# Young's modulus, formation energy and maximum zone-centre phonon frequency without LO shift of crystals of space group P4/mmm

The table lists Young's modulus, formation energy and maximum zone-centre phonon frequency without LO shift for 8 crystals of space group P4/mmm. All values were calculated with PBE in the unnamed code. Not all of these crystals may be possible to make. The calculations do not settle this, and some exist only on paper.

```
crystal     Young's modulus (GPa)  formation energy (eV/atom)  max. phonon at Γ, no LO shift (cm⁻¹)
Ni2AuSn                       112                      -0.090                                   201
FeNi4Ir2Ge                    242                      -0.116                                   263
CaMgNb2P4                     154                      -0.620                                   445
CaMgZr2P4                     140                      -1.019                                   386
BaSrGe2O6                     262                      -2.108                                   633
Ba2ZrPbO6                     189                      -2.466                                   653
LaTi2AuO6                     168                      -2.558                                   686
SrCaTa2O6                     181                      -2.799                                   674
```

Look at maximum zone-centre phonon frequency without LO shift and formation energy side by side. A higher maximum zone-centre phonon frequency without LO shift usually comes with a lower formation energy. Take CaMgNb2P4 and CaMgZr2P4. CaMgNb2P4 has the higher maximum zone-centre phonon frequency without LO shift, 445 cm⁻¹ against 386 cm⁻¹. But its formation energy is higher, -0.620 eV/atom against -1.019 eV/atom.